Consider the following 9 crystals of space group R32. Their bulk modulus and elastic constant C44 were calculated using MACE 0.3.16 at the MACE-MPA-0 level, and the results are given in the table. The mean atomic mass is not a result of the calculations. It follows directly from the chemical formula.

| crystal | mean atomic mass (u) | bulk modulus (GPa) | C44 (GPa) |
|---|---|---|---|
| ZnSiO3 | 28 | 204.7 | 78.93 |
| ScIn3O6 | 49 | 157.0 | 63.14 |
| Pd3Se2 | 95 | 64.5 | 14.17 |
| Hf3CN | 112 | 220.9 | 88.45 |
| Ag5Sn | 110 | 64.4 | 18.45 |
| Nb3CN2 | 53 | 340.3 | 74.91 |
| ScFeO3 | 30 | 172.6 | 66.63 |
| PtRh2 | 134 | 232.0 | 56.28 |
| YInO3 | 50 | 144.3 | 56.27 |

The highest bulk modulus in the table belongs to Nb3CN2, at 340.3 GPa, and the lowest to Ag5Sn, at 64.4 GPa. Crystals with a higher bulk modulus tend, on the whole, to have a higher elastic constant C44 as well. This does not hold for every pair. Although the bulk modulus of Nb3CN2 (340.3 GPa) is higher than that of Hf3CN (220.9 GPa), the elastic constant C44 of Nb3CN2 is lower: 74.91 GPa against 88.45 GPa.